Silicon-doped crystals: change in volume per atom and distance to the site's neighbours

This file covers 12 silicon-doped crystals. Their change in volume per atom and distance to the site's neighbours are results of calculations with PBEsol in VASP 6.6.1, not measured values.

```
crystal     crystal structure                      defect  change in volume (%)  mean distance to neighbours (Å)
ScRuBi2O6                  R3  Si-doped, cell of 30 atoms                -3.006                           1.8564
GaAlSb2                  P3m1  Si-doped, cell of 36 atoms                -1.530                           2.4270
AlGa3P4                 P-4m2  Si-doped, cell of 32 atoms                 0.511                           2.3877
Al4GaSb5                  R3m  Si-doped, cell of 40 atoms                -1.276                           2.4575
LaYAl2O6                  R32  Si-doped, cell of 40 atoms                -0.834                           1.7996
Mg5In                   P-62m  Si-doped, cell of 36 atoms                -1.301                           3.0922
YSc4GaN6                 P2/m  Si-doped, cell of 24 atoms                 8.448                           2.6266
Ba2AgSb               Heusler  Si-doped, cell of 32 atoms                -1.339                           3.4612
AlGaSbAs                  R3m  Si-doped, cell of 28 atoms                -2.112                           2.4006
Ga2O3                    C2/m  Si-doped, cell of 30 atoms                 0.769                           1.6656
V3Ge                    Pm-3n  Si-doped, cell of 32 atoms                -0.425                           2.5934
GaIn2Sb2As               P3m1  Si-doped, cell of 36 atoms                -1.629                           2.5098
```

The distance to the site's neighbours does not follow the change in volume per atom in any evident way within this set. For the 3 crystals that contain oxygen, the distance to the site's neighbours averages 1.7739 Å. The other crystals average 2.6618 Å. The distance to the site's neighbours ranges from 1.6656 Å for Si-doped Ga2O3 to 3.4612 Å for Si-doped Ba2AgSb.